Formation energy, effective electron mass and density, crystals that contain antimony

The table lists formation energy, effective electron mass and density for 8 crystals that contain antimony, calculated with rev-vdW-DF2 in VASP. The mean atomic mass is fixed by the formula and is not a result of the runs.

| crystal | mean atomic mass (u) | formation energy (eV/atom) | electron mass (mₑ) | density (g/cm³) |
|---|---|---|---|---|
| Ge2SbS2I3 (Cmcm) | 89 | -0.48 | 0.219 | 5.3 |
| SbAsS2I2 (Pmc2_1) | 86 | -0.46 | 0.292 | 5.0 |
| BiSbSe2S (Cm) | 104 | -0.35 | 0.199 | 6.4 |
| Sc2GeSb2S7 (P-3m1) | 53 | -1.03 | 0.483 | 3.9 |
| Bi5SbTe2S7 (Cm) | 110 | -0.40 | 0.142 | 6.6 |
| Sb5As3Se12 (Pm) | 89 | -0.19 | 0.321 | 5.6 |
| SbAs3Se6 (Pmc2_1) | 82 | -0.14 | 0.260 | 5.4 |
| NbSn2SbO6 (Amm2) | 55 | -1.83 | 0.410 | 5.5 |

Sc2GeSb2S7 has the largest effective electron mass at 0.483 mₑ. Bi5SbTe2S7 has the smallest effective electron mass at 0.142 mₑ. Crystals with a larger effective electron mass mostly have a lower mean atomic mass, with some exceptions. Sb5As3Se12 and SbAs3Se6 go against this: Sb5As3Se12 has the larger effective electron mass (0.321 mₑ against 0.260 mₑ) but the higher mean atomic mass (89 u against 82 u).